We calculate the density, density of states near the Fermi level, minimum optical phonon frequency and volume per atom of 7 crystals that contain ruthenium with optB88-vdW in CP2K and collect the values in the table below.

| crystal | density (g/cm³) | DOS within 0.2 eV of the Fermi level (states/eV per atom) | min. optical phonon at Γ (cm⁻¹) | volume per atom (Å³) |
|---|---|---|---|---|
| CoIrRuW (Pmmm) | 16.33 | 0.5 | 85.04 | 13.63 |
| NbRu3 (Cu3Au type) | 10.99 | 1.2 | 129.74 | 14.96 |
| RuB2 (Pmmn) | 7.43 | 0.2 | 124.83 | 9.15 |
| SrRuN2 (P4/nmm) | 6.12 | 0.6 | 85.50 | 14.69 |
| Al3Ru2 (P-3m1) | 6.01 | 0.4 | 143.00 | 15.64 |
| RuSi2 (fluorite) | 5.60 | 0.8 | 226.08 | 15.54 |
| Al6CuRu2 (C2/m) | 5.52 | 0.2 | 105.95 | 14.28 |

Of all entries, RuSi2 reaches the highest minimum optical phonon frequency (226.08 cm⁻¹), while CoIrRuW stays at the lowest (85.04 cm⁻¹). A higher minimum optical phonon frequency tends to go with a larger volume per atom. RuB2 and SrRuN2 go against this tendency: RuB2 has the higher minimum optical phonon frequency (124.83 cm⁻¹ against 85.50 cm⁻¹), yet its volume per atom is smaller (9.15 Å³ against 14.69 Å³).